# Estimated Vickers hardness and longitudinal speed of sound of crystals that contain boron

Listed here are 15 crystals that contain boron with their estimated Vickers hardness and longitudinal speed of sound, calculated at the PET-OMat-S level using UPET.

\begin{tabular}{lrrr}
\hline
crystal & structure & estimated Vickers hardness (GPa) & longitudinal speed of sound (km/s) \\
\hline
B4PN3 & Cm & 35.6 & 13.338 \\
B3PN2 & I-4m2 & 31.2 & 12.691 \\
BP & wurtzite & 23.9 & 11.169 \\
InB3N4 & P-43m & 18.1 & 8.945 \\
B4SbAs2P & P-42m & 16.3 & 7.314 \\
Al5B2N7 & R3m & 15.2 & 10.376 \\
AlB3P4 & Amm2 & 13.4 & 9.427 \\
B6Sb5As & P3m1 & 12.7 & 6.037 \\
InB3P4 & P-4m2 & 10.1 & 7.304 \\
Al6GaBP8 & P1 & 8.0 & 7.773 \\
GaBSbP & I2\_12\_12\_1 & 7.9 & 5.558 \\
Ga5BP6 & P3m1 & 7.8 & 6.241 \\
Al2B3Sb5 & R3m & 5.5 & 4.754 \\
GaB2Sb2As & P3m1 & 5.2 & 4.609 \\
In4BSb5 & Cm & 3.4 & 3.616 \\
\hline
\end{tabular}

The longitudinal speed of sound is highest for B4PN3 and lowest for In4BSb5, with values of 13.338 km/s and 3.616 km/s. The table shows a general trend of higher estimated Vickers hardnesses in crystals with higher longitudinal speeds of sound.

Al5B2N7 does not fit this tendency: its longitudinal speed of sound is higher than that of InB3N4 (10.376 km/s against 8.945 km/s), yet its estimated Vickers hardness is lower (15.2 GPa against 18.1 GPa). The mean longitudinal speed of sound is 11.338 km/s for the 4 crystals that contain nitrogen and 6.709 km/s for the others.

Whether each of these crystals can actually be made is not shown by such calculations. Some are known only on paper.